Calculated defect formation energy, maximum shift of a host atom and outward shift of the neighbours for molybdenum vacancies

The table below gives defect formation energy, maximum shift of a host atom and outward shift of the neighbours for 12 molybdenum vacancies, all calculated with rev-vdW-DF2 using VASP.

| crystal | crystal structure | defect | defect formation energy (eV) | max. shift of a host atom (Å) | mean outward shift of neighbours (Å) |
|---|---|---|---|---|---|
| Mo2Te3Se | P3m1 | Mo vacancy (next to 3 Se and 3 Te), cell of 23 atoms | 3.61 | 0.110 | -0.037 |
| MoSnS4 | P-6m2 | Mo vacancy, cell of 23 atoms | 5.95 | 0.127 | 0.109 |
| VMoTe4 | P-6m2 | Mo vacancy, cell of 23 atoms | 2.95 | 0.084 | -0.066 |
| NbMoSe4 | P-6m2 | Mo vacancy, cell of 23 atoms | 5.02 | 0.027 | -0.004 |
| Mo4Te7S | P3m1 | Mo vacancy (site 4 of 4), cell of 35 atoms | 3.33 | 0.205 | 0.063 |
| Mo2TeS3 | P3m1 | Mo vacancy (next to 3 S and 3 Te), cell of 23 atoms | 3.75 | 0.153 | -0.056 |
| Mo4Se7S | P3m1 | Mo vacancy (site 4 of 4), cell of 35 atoms | 5.48 | 0.183 | 0.037 |
| PtMoTeSe3 | P3m1 | Mo vacancy, cell of 23 atoms | 3.23 | 0.146 | -0.046 |
| WMo3Te4S4 | Pm | Mo vacancy (site 3 of 3), cell of 23 atoms | 4.21 | 0.387 | -0.063 |
| W2Mo2Te7Se | P3m1 | Mo vacancy (site 2 of 2), cell of 35 atoms | 3.35 | 0.104 | -0.087 |
| WMoTe3S | P3m1 | Mo vacancy, cell of 23 atoms | 2.84 | 0.104 | -0.093 |
| Mo4SeS7 | P3m1 | Mo vacancy (site 4 of 4), cell of 35 atoms | 6.73 | 0.083 | 0.054 |

- On the whole, defect formation energy rises with outward shift of the neighbours in this table, with some exceptions.
- The Mo vacancy in Mo4Te7S does not fit the trend. Compared with the Mo vacancy in WMo3Te4S4, its outward shift of the neighbours is larger (0.063 Å against -0.063 Å), while its defect formation energy is lower (3.33 eV against 4.21 eV).
- Averaged over the 8 crystals that contain tellurium, the outward shift of the neighbours is -0.048 Å, against 0.049 Å for the rest.
- Outward shift of the neighbours ranges from -0.093 Å for the Mo vacancy in WMoTe3S up to 0.109 Å for the Mo vacancy in MoSnS4.

Defect energies are for neutral defects, with atoms exchanged with the pure elements.